## A table of volume per atom and formation energy for crystals of space group Cmmm

Every value in the table below is a calculated one: MACE 0.3.16 was used with MACE-MPA-0 to obtain the volume per atom and formation energy of 10 crystals of space group Cmmm.

```
crystal	volume per atom (Å³)	formation energy (eV/atom)
GeTeS4	23.1	0.13
TaW5	16.4	-0.04
CaMg	31.4	-0.05
FeSbS4	20.4	-0.06
Fe5CuPt2	13.1	-0.07
NbFeS4	17.7	-0.54
Ba2SrTi2SnO9	13.3	-2.93
BaSr2Zr2SnO9	14.7	-3.02
La2TiAl3O9	10.6	-3.10
ErNbO4	13.5	-3.18
```

At one end of the range is GeTeS4, whose formation energy is highest in the table at 0.13 eV/atom, and at the other end is ErNbO4, whose formation energy is lowest, at -3.18 eV/atom. As a rule, though not without exceptions, the crystals whose volume per atom is larger also have a higher formation energy. Not every pair follows this pattern. Compare BaSr2Zr2SnO9 and Fe5CuPt2: BaSr2Zr2SnO9 has the larger volume per atom, 14.7 Å³ to 13.1 Å³, and still its formation energy, -3.02 eV/atom, is lower than the -0.07 eV/atom of Fe5CuPt2. Comparing FeSbS4 with TaW5 gives another counterexample. The volume per atom of FeSbS4, at 20.4 Å³, is larger than the 16.4 Å³ of TaW5, whereas its formation energy, at -0.06 eV/atom, is lower than the -0.04 eV/atom found for TaW5. Compare Fe5CuPt2 and Ba2SrTi2SnO9. Their volume per atom is very similar, 13.1 Å³ against 13.3 Å³, while the formation energy is -0.07 eV/atom for Fe5CuPt2 and -2.93 eV/atom for Ba2SrTi2SnO9. If we separate out the 4 crystals that contain oxygen, their formation energy averages -3.06 eV/atom, against -0.11 eV/atom for the others.